Formation energy, mean nearest-neighbour distance and band gap across crystals of space group I4mm

Below are 10 crystals of space group I4mm. For each one, the table gives formation energy, mean nearest-neighbour distance and band gap. The values come from r2SCAN+D3(BJ) calculations in the unnamed code.

| crystal | formation energy (eV/atom) | mean nearest-neighbour distance (Å) | band gap (eV) |
|---|---|---|---|
| WSnO5 | −1.85 | 1.85 | 2.67 |
| WSiO5 | −2.34 | 1.71 | 2.11 |
| HfWO5 | −2.72 | 1.86 | 2.00 |
| ZnSn3O4 | −1.34 | 2.07 | 1.52 |
| TiWO5 | −2.54 | 1.84 | 1.09 |
| GaCuO2 | −0.93 | 1.97 | 0.00 |
| Al4BiSb3 | −0.01 | 2.75 | 0.00 |
| CaCdCu2Sn4O8 | −1.35 | 2.10 | 0.00 |
| In4BiSb3 | −0.03 | 2.99 | 0.00 |
| Sr3ZrRuO7 | −2.87 | 2.14 | 0.00 |

WSnO5 and TiWO5 have nearly the same mean nearest-neighbour distance: 1.85 Å and 1.84 Å. Their band gap differs clearly: 2.67 eV against 1.09 eV. Compare mean nearest-neighbour distance and band gap. In most cases, the crystal with the larger mean nearest-neighbour distance has the smaller band gap. Compare HfWO5 with TiWO5. HfWO5 has the larger mean nearest-neighbour distance: 1.86 Å against 1.84 Å. Its band gap is larger, though: 2.00 eV against 1.09 eV.